Point defects in crystals that contain selenium: calculated maximum atomic spin moment and maximum gap near the Fermi level

For 14 point defects in crystals that contain selenium, the maximum atomic spin moment and maximum gap near the Fermi level were calculated with PBEsol using VASP 6.6.1 and are given below.

| crystal | crystal structure | defect | max. spin moment of an atom (μB) | max. gap near the Fermi level (eV) |
|---|---|---|---|---|
| BaSc2Se4O12 | P-1 | Ga-doped, cell of 38 atoms | 0.06 | 4.0 |
| ZnSe2O5 | Pbcn | N-doped, cell of 32 atoms | 0.33 | 2.6 |
| MgSe | zinc blende | As-doped, cell of 32 atoms | 0.27 | 1.9 |
| Mg2SeS | P-4m2 | As-doped, cell of 32 atoms | 0.29 | 1.8 |
| SiSeS | P1 | 8.33% P | 0.30 | 1.7 |
| Na2MgSe2 | Ibam | P-doped, cell of 30 atoms | 0.29 | 1.4 |
| WSeS | – | N-doped, sheet, cell of 36 atoms | 0.18 | 1.3 |
| ZnSe | zinc blende | H interstitial, cell of 33 atoms | 0.21 | 1.1 |
| WMoSe4 | – | W vacancy, sheet, cell of 35 atoms | 0.17 | 0.8 |
| Ga2HgSe4 | I-4 | Sn-doped, cell of 35 atoms | 0.15 | 0.7 |
| Cd4SeS3 | P-43m | Fe-doped, cell of 32 atoms | 3.25 | 0.7 |
| Ge2Se3S | C2 | V-doped, cell of 36 atoms | 0.85 | 0.6 |
| Mg3Zn3Se4S2 | P-4m2 | 16.7% Fe | 3.22 | 0.5 |
| VCu3Se4 | P-43m | V vacancy, cell of 31 atoms | 0.11 | 0.5 |

No clear link between the maximum atomic spin moment and the maximum gap near the Fermi level is apparent in these data.